The table lists effective electron mass and formation energy for 10 crystals that contain magnesium, calculated with PBEsol in the unnamed plane-wave code.

```
crystal        structure  electron mass (mₑ)  formation energy (eV/atom)
MgSiO3              Ibam                0.49                      −2.818
Mg2ZnHg3O6          C2/m                0.43                      −1.345
MgZnS2              P3m1                0.20                      −1.108
Mg5Cd2O7            C2/m                0.27                      −2.212
MgHfAl2O6          P-3m1                1.56                      −2.966
Mg2ZrTiO6           I4mm                0.51                      −2.809
MgZn3Si4N8            P1                0.34                      −0.995
MgZnO2              C2/m                0.26                      −2.070
MgGeN2             I-42d                0.23                      −0.650
Mg2C        antifluorite                0.26                       0.243
```

- The effective electron mass is largest for MgHfAl2O6 and smallest for MgZnS2, at 1.56 mₑ and 0.20 mₑ.
- As a rule, though not without exceptions, a crystal with a larger effective electron mass has a lower formation energy.
- MgZn3Si4N8 and MgZnO2 run against this: MgZn3Si4N8 has the larger effective electron mass (0.34 mₑ against 0.26 mₑ), yet its formation energy is higher, −0.995 eV/atom against −2.070 eV/atom.